## Minimum direct gap and electron affinity of films that contain antimony

The minimum direct gap and electron affinity shown here for 17 films that contain antimony were obtained by calculation, with PBEsol as the method and GPAW as the program. The geometry of each crystal comes from an earlier relaxation with r2SCAN.

```
crystal	crystal structure	film	minimum direct gap (eV)	electron affinity (eV)
In2SbAs(11-20)	R3m	4.5 Å	1.6	3.5
Ga3InSb2As2(11-20)	P3m1	4.3 Å	1.5	3.7
AlSb(11-20)	wurtzite	8.7 Å	1.4	3.8
Al2GaSb3(010)	Imm2	13.1 Å	1.1	4.0
Al3SbPN(010)	Cm	7.3 Å	1.1	3.8
GaInSbP(11-20)	P3m1	8.4 Å	1.1	3.8
Al2SbP(11-20)	R3m	12.4 Å	1.0	4.3
Ga4Sb3As(010)	Cm	8.5 Å	1.0	3.8
GaIn2SbAs2(100)	Imm2	8.6 Å	1.0	3.8
AlGa2Sb2As(11-20)	P3m1	8.5 Å	1.0	3.9
Ga2In2SbAs3(010)	Cm	8.4 Å	1.0	3.8
InSb(110)	zinc blende	9.4 Å	0.8	3.7
ZnSnSb2(110)	I-42d	4.4 Å	0.8	4.2
AlIn2Sb3(010)	Imm2	6.8 Å	0.7	4.4
Na3Sb(0001)	P6_3/mmc	9.5 Å	0.6	2.2
Al2GaSb2As(010)	Imm2	6.4 Å	0.4	4.7
KCdSb(100)	P4/nmm	14.4 Å	0.3	2.9
```

No crystal in the table exceeds Al2GaSb2As(010) in electron affinity, which reaches 4.7 eV there, and none falls below Na3Sb(0001), at 2.2 eV. In this set, the electron affinity does not follow the minimum direct gap in any recognisable way. If we separate out the 7 crystals that contain aluminium, their mean electron affinity is 4.1 eV, against 3.5 eV for the rest.